## Results for crystals that contain gallium: band gaps

We calculate band gaps for 11 crystals that contain gallium with PBE0@PBE, running GPAW, and list the results below. We take structures that were relaxed beforehand with PBE, not with the method of these calculations. Unlike the other columns, the mean atomic mass is read off the formula rather than computed.

```
crystal              band gap (eV)  mean atomic mass (u)
Ga2InN3 (R3)                 2.381                 49.38
Al2GaP3 (Cm)                 3.044                 36.10
Al2GaBN4 (Aem2)              4.866                 23.82
GaInN2 (I-42d)               1.860                 53.14
AlGa3P4 (P-43m)              2.923                 45.01
Y4AlGa3N8 (P-4)              3.672                 43.99
ZnGa2Cd2GeO8 (Cm)            2.757                 45.02
GaIn2N3 (P-3m1)              1.668                 56.90
Ga4Tl4Te6SeS (Amm2)          1.644                123.32
MgGaInO4 (R3m)               4.117                 38.98
AlGaSnO5 (P2/m)              4.539                 36.93
```

The band gap and the mean atomic mass tend to move in opposite directions: a larger band gap usually comes with a lower mean atomic mass. Compare MgGaInO4 with Al2GaP3: the band gap of MgGaInO4 is larger (4.117 eV against 3.044 eV), and still its mean atomic mass is higher, at 38.98 u against 36.10 u.